**Volume per atom, maximum atomic spin moment and formation energy across crystals that contain arsenic**

The table below lists volume per atom, maximum atomic spin moment and formation energy for 17 crystals that contain arsenic. All values are calculated, using PBE in VASP.

| crystal | volume per atom (Å³) | max. spin moment of an atom (μB) | formation energy (eV/atom) |
|---|---|---|---|
| LiNi6AsP3 (P-6m2) | 12.22 | 0.00 | −0.469 |
| SrCrFeAsO6 (R3) | 12.65 | 3.67 | −1.789 |
| Co10As4P (R-3m) | 12.69 | 0.00 | −0.220 |
| ZrNi4As2 (P4_2/mnm) | 13.43 | 0.00 | −0.551 |
| Lu2Ni12As7 (P-6) | 13.63 | 0.00 | −0.511 |
| V6Ru16AsP6 (Fm-3m) | 13.64 | 0.00 | −0.213 |
| Nb2MnNi6As4 (Pmn2_1) | 13.69 | 2.59 | −0.253 |
| FeAs (NiAs type) | 14.13 | 1.11 | −0.133 |
| VFe2As3 (Pm) | 14.29 | 1.70 | −0.277 |
| Fe3NiAs8 (P2/m) | 15.60 | 0.54 | −0.262 |
| Nb4FeNi2As8 (P-4m2) | 16.30 | 1.18 | −0.298 |
| V2AsP7 (Cc) | 16.42 | 1.00 | −0.314 |
| NbMnAs2 (P-3m1) | 16.93 | 2.87 | −0.427 |
| LaCo3As3 (P6_3/mmc) | 18.39 | 0.00 | −0.389 |
| Cr3SnAs7 (P-1) | 21.85 | 3.19 | 0.185 |
| BaMn2As4 (Fddd) | 22.22 | 1.62 | −0.364 |
| KMoAsCl2 (P-6m2) | 27.57 | 1.24 | −0.801 |

Volume per atom and formation energy don't seem related here. Neither one tells you much about the other.